For 7 crystals of space group I4/mmm that contain selenium, density and volume per atom were calculated with rev-vdW-DF2 in Quantum ESPRESSO. The table sums up what came out. Unlike the other columns, mean atomic mass follows from the chemical formula alone.

```
crystal   density (g/cm³)  volume per atom (Å³)  mean atomic mass (u)
Ti2Se2C             4.559                  19.4                 53.14
GeSe                5.684                  22.1                 75.80
InSe                6.392                  25.2                 96.90
GePb3Se4            7.557                  27.7                126.26
Ge3PbSe4            6.360                  24.2                 92.62
PbSe                8.101                  29.3                143.09
SnSe                6.037                  27.2                 98.84
```

Every crystal holds the same place whether ranked by mean atomic mass or by volume per atom.